**Electron affinity and minimum direct gap of films that contain gallium**

The entries in the table are the electron affinity and minimum direct gap of 11 films that contain gallium, computed with HSE06@PBE in GPAW. The atomic positions and cell shapes had already been relaxed with r2SCAN before the present calculations.

| crystal | crystal structure | film | electron affinity (eV) | minimum direct gap (eV) |
|---|---|---|---|---|
| Ga5As2P3(100) | C2 | 8.7 Å | 3.553 | 1.687 |
| AlGa4P5(100) | Imm2 | 3.9 Å | 3.437 | 2.748 |
| AlGa2Sb2As(100) | Imm2 | 4.3 Å | 3.819 | 1.416 |
| GaAlN2(11-20) | P3m1 | 4.7 Å | 3.473 | 2.792 |
| YGaIn2N4(010) | Cm | 8.9 Å | 3.564 | 1.569 |
| Al2GaAs3(11-20) | P3m1 | 4.0 Å | 3.384 | 2.684 |
| AlGa4As5(11-20) | R3m | 6.0 Å | 4.588 | 1.166 |
| AlGa3P2N2(010) | Cm | 8.8 Å | 3.652 | 2.451 |
| AlGaBAs3(11-20) | P3m1 | 5.8 Å | 4.013 | 0.925 |
| Ga2O3(0001) | R-3c | 4.5 Å | 3.322 | 4.039 |
| Ga3AlAs4(11-20) | P3m1 | 10.0 Å | 3.627 | 2.062 |

There is a general tendency in the table for the electron affinity to be smaller when the minimum direct gap is larger. The trend does not hold for GaAlN2(11-20) and Al2GaAs3(11-20). With 2.792 eV, GaAlN2(11-20) has the larger minimum direct gap (against 2.684 eV for Al2GaAs3(11-20)), but its electron affinity is larger: 3.473 eV against 3.384 eV. One more exception involves AlGa3P2N2(010) and Ga5As2P3(100). If we compare the two, the minimum direct gap of AlGa3P2N2(010) is larger, 2.451 eV against 1.687 eV. Its electron affinity, however, is larger: 3.652 eV for AlGa3P2N2(010) and 3.553 eV for Ga5As2P3(100). Averaged over the 6 crystals that contain arsenic, the electron affinity is 3.831 eV. For the remaining crystals the mean is 3.490 eV. The electron affinity ranges from 3.322 eV for Ga2O3(0001) to 4.588 eV for AlGa4As5(11-20).